Point defects in crystals that contain oxygen: change in volume per atom and distance to the site's neighbours

This table gives calculated values of the change in volume per atom and distance to the site's neighbours for 18 point defects in crystals that contain oxygen, obtained with PET-OMat-S in UPET.

| crystal | crystal structure | defect | change in volume (%) | mean distance to neighbours (Å) |
|---|---|---|---|---|
| CaAg2GeO4 | I-42m | N-doped, cell of 32 atoms | -0.633 | 1.832 |
| MgCr4CoO8 | F-43m | 6.25% N | -0.514 | 1.987 |
| ZnWO4 | P2/c | 6.25% N | 0.371 | 2.070 |
| ScTaO4 | Cmmm | Hf-doped, −3% biaxial strain in the (100) plane, cell of 24 atoms | 0.888 | 2.043 |
| BiFeO3 | R3c | Sn-doped, cell of 30 atoms | 2.398 | 2.100 |
| Ta2O5 | Cmmm | 25% Mo | -0.200 | 1.989 |
| AlGaO3 | C2/m | 16.7% N | 2.835 | 2.022 |
| LaTiNO2 | I2_12_12_1 | Zr-doped, cell of 30 atoms | -1.006 | 2.170 |
| SrTiO3 | I4/mcm | La-doped, cell of 40 atoms | 0.046 | 2.744 |
| GaIn3O6 | R3 | W-doped, cell of 40 atoms | 0.361 | 2.131 |
| NaRhO2 | R-3m | Pt-doped, +0.75% biaxial strain in the (0001) plane, cell of 28 atoms | 0.481 | 2.077 |
| ZrO2 | Pca2_1 | 6.25% Nb | -0.525 | 2.108 |
| BaSrTiSnO6 | F-43m | Mg-doped, cell of 40 atoms | 0.198 | 2.797 |
| BaTiO3 | P6_3/mmc | In-doped, cell of 30 atoms | 3.653 | 2.160 |
| Al2O3 | C2/m | 16.7% N | 2.688 | 1.863 |
| LiAlO2 | P4_12_12 | Sn-doped, cell of 32 atoms | 4.636 | 2.071 |
| In2O3 | R-3c | 8.33% N | 0.989 | 2.247 |
| Mg3Zn2CdO6 | P3m1 | 16.7% N | 0.882 | 2.184 |

Of the crystals listed, Mg-doped BaSrTiSnO6 has the largest distance to the site's neighbours, 2.797 Å, and N-doped CaAg2GeO4 has the smallest, 1.832 Å. The table shows no clear relation between distance to the site's neighbours and change in volume per atom. Similar distances to the site's neighbours do not imply similar changes in volume per atom. N-doped CaAg2GeO4 has a distance to the site's neighbours of 1.832 Å and Al2O3 with 16.7% N one of 1.863 Å, yet their changes in volume per atom are -0.633 % and 2.688 %.